## Films that contain lithium: ionisation energy, band gap and electron affinity

The table below lists the ionisation energy, band gap and electron affinity of 12 films that contain lithium, all calculated with HSE06@PBE in GPAW. Before these calculations, the structures had already been relaxed with PBEsol.

\begin{tabular}{lrrrrr}
\hline
crystal & crystal structure & film & ionisation energy (eV) & band gap (eV) & electron affinity (eV) \\
\hline
LiCl(001) & rock salt & 12.8 Å & 8.02 & 7.109 & 0.9 \\
Li2PtF6(001) & P4\_2/mnm & 9.2 Å & 8.53 & 4.695 & 3.8 \\
Na4Li2S3(111) & – & 11 Å, Li at the surface & 5.90 & 3.722 & 2.2 \\
Li2CdSiO4(100) & C2/m & 4.8 Å & 4.47 & 3.555 & 0.9 \\
LiAlS2(11-20) & P3m1 & 9.4 Å & 6.72 & 3.381 & 3.3 \\
LiInS2(11-20) & R3m & 5.6 Å & 6.58 & 3.199 & 3.4 \\
Li2In2TeS3(11-20) & – & 8 Å, Te at the surface & 6.39 & 2.800 & 3.6 \\
Na3LiS4(11-20) & P-6m2 & 4.3 Å & 4.56 & 2.782 & 1.8 \\
NaLiY2Se4(010) & C2/m & 10.1 Å & 5.20 & 2.464 & 2.7 \\
Li2ZrN2(10-11) & P-3m1 & 5.0 Å & 3.40 & 2.279 & 1.1 \\
NaLiAl2Se4(100) & C222\_1 & 9.1 Å & 5.28 & 2.039 & 3.2 \\
Li3N(10-10) & P6/mmm & 9.4 Å & 3.66 & 1.863 & 1.8 \\
\hline
\end{tabular}

Crystals with a larger band gap tend to have a higher ionisation energy as well, though this is not a strict rule. Compare Li2CdSiO4(100) with Li2In2TeS3(11-20). Although Li2CdSiO4(100) has a larger band gap (3.555 eV versus 2.800 eV), its ionisation energy is lower (4.47 eV versus 6.39 eV). We see the same kind of deviation for Na4Li2S3(111) relative to LiAlS2(11-20). Its band gap is larger (3.722 eV, compared with 3.381 eV for LiAlS2(11-20)), and still its ionisation energy is lower, at 5.90 eV as opposed to 6.72 eV.